We run vdW-DF-cx calculations in SIESTA 5.4.2 on 10 elemental crystals and collect their density of states near the Fermi level, Fermi velocity and mean nearest-neighbour distance in the table below.

| crystal | DOS within 0.2 eV of the Fermi level (states/eV per atom) | mean Fermi velocity (×10⁵ m/s) | mean nearest-neighbour distance (Å) |
|---|---|---|---|
| Cu (hcp) | 0.31 | 10.3 | 2.5318 |
| Ni (fcc) | 1.70 | 2.8 | 2.4610 |
| Co (P6_3/mmc) | 0.91 | 3.2 | 2.4523 |
| Ti (bcc) | 2.20 | 3.1 | 2.7942 |
| Rh (P6_3/mmc) | 1.50 | 4.1 | 2.6859 |
| Ru (hcp) | 0.81 | 6.5 | 2.6403 |
| Cu (bcc) | 0.30 | 11.1 | 2.4611 |
| Ti (hcp) | 1.10 | 2.7 | 2.8510 |
| Ta (fcc) | 1.19 | 5.8 | 2.9616 |
| Ag (P6_3/mmc) | 0.27 | 13.9 | 2.8839 |

When the Fermi velocity goes up, the density of states near the Fermi level mostly goes down. One exception shows up with Ti (bcc) and Ti (hcp): Ti (bcc) has the higher Fermi velocity (3.1 ×10⁵ m/s against 2.7 ×10⁵ m/s), and still its density of states near the Fermi level is higher, 2.20 states/eV per atom against 1.10 states/eV per atom. Ta and Co break the pattern too: Ta has the higher Fermi velocity (5.8 ×10⁵ m/s against 3.2 ×10⁵ m/s), yet its density of states near the Fermi level is higher, 1.19 states/eV per atom against 0.91 states/eV per atom. If we scan the Fermi velocity column, Ag comes out on top and Ti (hcp) ends up at the bottom.